Calculations with GLLB-SC in GPAW yield the effective electron mass and minimum direct gap of 11 crystals that contain lead, which the table collects. Relaxation of the crystal structures had been done with r2SCAN before the present calculations. Mean atomic masses are given by the formula of each crystal and are not calculated results.

```
crystal,structure,electron mass (mₑ),minimum direct gap (eV),mean atomic mass (u)
HfPbO3,cubic perovskite,0.336,4.68,86.7
BaSn2PbO6,P4/mmm,0.287,3.89,67.8
Sn2PbTe2Se,P3m1,0.169,0.50,129.8
Pb2SbBr,P3m1,0.395,0.97,154.0
PbCl2,Pnma,0.956,6.44,92.7
Mg2Pb2Te3Se,Fmm2,0.455,2.15,115.6
HgPbSeS,Pmm2,0.277,1.57,129.7
TlPbI2Br,Pmmm,0.645,2.66,149.1
MgPbSeS,Pmm2,0.486,2.76,85.6
Cd5PbSe4S2,Cm,0.225,2.12,95.8
Ge2PbTe3,Immm,0.131,0.95,122.5
```

With 0.956 mₑ, PbCl2 has the largest effective electron mass of all, while the effective electron mass of Ge2PbTe3, 0.131 mₑ, is the smallest in the table. As a tendency, the effective electron mass is larger in those crystals whose minimum direct gap is larger. HfPbO3 and TlPbI2Br go against this tendency: HfPbO3 has the larger minimum direct gap of the two (4.68 eV against 2.66 eV), yet its effective electron mass, 0.336 mₑ, is smaller than that of TlPbI2Br, 0.645 mₑ.